Calculated gap between filled and empty levels, defect formation energy and outward shift of the neighbours of point defects in crystals that contain selenium

Values: gap between filled and empty levels, defect formation energy and outward shift of the neighbours of 10 point defects in crystals that contain selenium, obtained from PBE+D3(BJ) calculations run in the unnamed plane-wave code.

| crystal | crystal structure | defect | gap between filled and empty levels (eV) | defect formation energy (eV) | mean outward shift of neighbours (Å) |
|---|---|---|---|---|---|
| Bi3Te2Se | P3m1 | Bi vacancy (site 2 of 6), cell of 35 atoms | 0.000 | 1.900 | -0.09 |
| ZrSe2 | CdI2 type | Zr vacancy, cell of 23 atoms | 0.000 | 6.661 | 0.02 |
| Bi4Te2Se | R-3m | Se vacancy, cell of 27 atoms | 0.000 | 2.172 | -0.11 |
| MoSeS | P-6m2 | S vacancy, cell of 23 atoms | 0.045 | 3.544 | -0.02 |
| Ga3InTe2Se2 | P3m1 | In-on-Ga antisite (next to 1 Ga and 3 Te), cell of 32 atoms | 0.072 | 0.325 | 0.12 |
| TiSn2Se3S3 | P3m1 | Se-on-S antisite (site 2 of 3), cell of 36 atoms | 0.214 | 0.297 | 0.03 |
| Ga3InSe4 | P3m1 | Se vacancy (site 4 of 4), cell of 31 atoms | 0.471 | 1.851 | -0.27 |
| HfSeS | P3m1 | Se-on-S antisite, +1.5% biaxial strain in the (0001) plane, cell of 27 atoms | 0.593 | 0.542 | 0.03 |
| InSe | R3m | Se vacancy (site 1 of 2), cell of 27 atoms | 0.603 | 2.232 | -0.33 |
| Sn2SeS3 | Cm | Sn vacancy (next to 5 S and 1 Se), +0.75% biaxial strain in the (100) plane, cell of 35 atoms | 0.607 | 3.520 | 0.22 |

No clear link between outward shift of the neighbours and defect formation energy appears in these values. Of all entries, the Zr vacancy in ZrSe2 has the highest defect formation energy, at 6.661 eV, while the Se-on-S antisite in TiSn2Se3S3 has the lowest, at 0.297 eV.